The volume per atom and maximum zone-centre phonon frequency without LO shift of 13 crystals that contain magnesium, calculated at the PBE+D3(BJ) level with VASP, are listed in the table.

```
crystal	structure	volume per atom (Å³)	max. phonon at Γ, no LO shift (cm⁻¹)
MgSiN2	P3m1	10.790	1043
MgZnO2	Pmma	11.308	546
MgZnO2	P3m1	11.985	533
MgGeN2	P3m1	11.992	809
MgSnN2	P3m1	14.070	653
Mg2PbN2	P-3m1	14.384	477
MgSnO2	I4mm	17.030	570
Mg2Si	antifluorite	20.534	296
MgCl2	Pmma	22.683	451
MgCdCl4	P2/m	23.638	300
Mg3BiSb	P3m1	26.229	248
Mg2TeS	P3m1	27.105	354
MgIBr	P3m1	29.891	279
```

The highest maximum zone-centre phonon frequency without LO shift is found for MgSiN2 (1043 cm⁻¹), the lowest for Mg3BiSb (248 cm⁻¹). As a general tendency, crystals whose volume per atom is larger have a lower maximum zone-centre phonon frequency without LO shift.

This tendency is not followed by MgGeN2 and MgZnO2 (Pmma). Although the volume per atom of MgGeN2 is larger (11.992 Å³ against 11.308 Å³), its maximum zone-centre phonon frequency without LO shift of 809 cm⁻¹ is higher than the 546 cm⁻¹ of MgZnO2 (Pmma). A further exception was found for MgSnN2 and MgZnO2 (P3m1). The larger volume per atom was obtained for MgSnN2 (14.070 Å³ against 11.985 Å³), yet its maximum zone-centre phonon frequency without LO shift (653 cm⁻¹) is higher than that of MgZnO2 (P3m1) (533 cm⁻¹). The series MgSiN2 1043 cm⁻¹, MgGeN2 809 cm⁻¹, MgSnN2 653 cm⁻¹ shows the maximum zone-centre phonon frequency without LO shift falling at each step as one element is replaced by the next heavier member of its group. The mean maximum zone-centre phonon frequency without LO shift is 746 cm⁻¹ for the 4 members that contain nitrogen and 397 cm⁻¹ for the remainder of the set.